Density, volume per atom and formation energy across crystals that contain nitrogen

For 8 crystals that contain nitrogen, density, volume per atom and formation energy were calculated with SevenNet-0 in SevenNet and are tabulated below. The column of mean atomic mass follows directly from each formula.

```
crystal  structure  mean atomic mass (u)  density (g/cm³)  volume per atom (Å³)  formation energy (eV/atom)
Fe2N         P-31m                    42             7.41                 9.386                      -0.135
TaNbCN        P3m1                    75            11.07                11.242                      -0.756
Ti2N      I4_1/amd                    37             4.78                12.717                      -1.372
HfTiN2       P-3m1                    64             9.86                10.707                      -1.711
KNbCuN2      P-4m2                    45             4.29                17.322                      -0.294
ZrTaN2      P4/mmm                    75            10.78                11.555                      -1.316
ZrNbCN         R3m                    53             7.30                11.944                      -1.064
MoN          P-62m                    55             8.22                11.107                      -0.210
```

The density is highest for TaNbCN, at 11.07 g/cm³, and lowest for KNbCuN2, at 4.29 g/cm³. Crystals with a higher density mostly have a higher mean atomic mass as well. The trend does not hold for Fe2N and KNbCuN2: with a higher density (7.41 g/cm³ against 4.29 g/cm³), Fe2N has a lower mean atomic mass (42 u against 45 u). KNbCuN2 has heavier atoms than Fe2N, yet a lower density. The reason is its volume per atom of 17.322 Å³, compared with 9.386 Å³.